Table of electron affinity, ionisation energy and band gap: films that contain potassium

The table lists electron affinity, ionisation energy and band gap for 14 films that contain potassium. All values were calculated with HSE06@PBE in GPAW 26.7.0. These calculations used structures already relaxed with PBE.

| crystal | crystal structure | film | electron affinity (eV) | ionisation energy (eV) | band gap (eV) |
|---|---|---|---|---|---|
| CsKBr2(11-20) | R-3m | 9.9 Å | 1.5 | 6.33 | 4.88 |
| K2PdCl6(111) | Fm-3m | 23.0 Å | 5.4 | 7.86 | 2.43 |
| KNaSe(001) | Pnma | 8.8 Å | 1.4 | 3.98 | 2.57 |
| KSbSe2(001) | P2/c | 6.3 Å | 3.6 | 5.31 | 1.72 |
| K4ZnP2(11-20) | R-3m | 11.3 Å | 2.0 | 3.15 | 1.15 |
| KMgSb(100) | P4/nmm | 4.8 Å | 1.9 | 3.46 | 1.61 |
| RbKS(111) | – | 9 Å, K at the surface | 1.3 | 4.03 | 2.76 |
| KYS2(11-20) | R-3m | 6.1 Å | 1.9 | 4.96 | 3.05 |
| CsKTe3(110) | Cmc2_1 | 20.8 Å | 3.7 | 4.75 | 1.08 |
| K2SiF6(110) | Fm-3m | 11.7 Å | 1.3 | 10.13 | 8.85 |
| KCl(110) | CsCl type | 13.6 Å | 1.1 | 6.58 | 5.46 |
| K3BrCl2(11-20) | P-6m2 | 6.7 Å | 1.5 | 6.52 | 5.07 |
| K2NaAlAs2(010) | Ibam | 15.1 Å | 1.1 | 2.39 | 1.30 |
| K2BrCl(110) | P4/mmm | 9.8 Å | 1.3 | 7.01 | 5.72 |

8.85 eV for K2SiF6(110) is the largest band gap listed. The smallest is 1.08 eV, for CsKTe3(110). As a rule, where the ionisation energy is higher, the band gap is larger too. K2PdCl6(111) and CsKBr2(11-20) go against this. K2PdCl6(111) has the higher ionisation energy (7.86 eV against 6.33 eV), yet its band gap is smaller: 2.43 eV against 4.88 eV. Also against the tendency: KSbSe2(001) has a higher ionisation energy than RbKS(111) (5.31 eV and 4.03 eV), while its band gap is smaller (1.72 eV and 2.76 eV). Averaged over the 3 crystals that contain bromine, the band gap comes to 5.22 eV. Over the others it comes to 2.91 eV.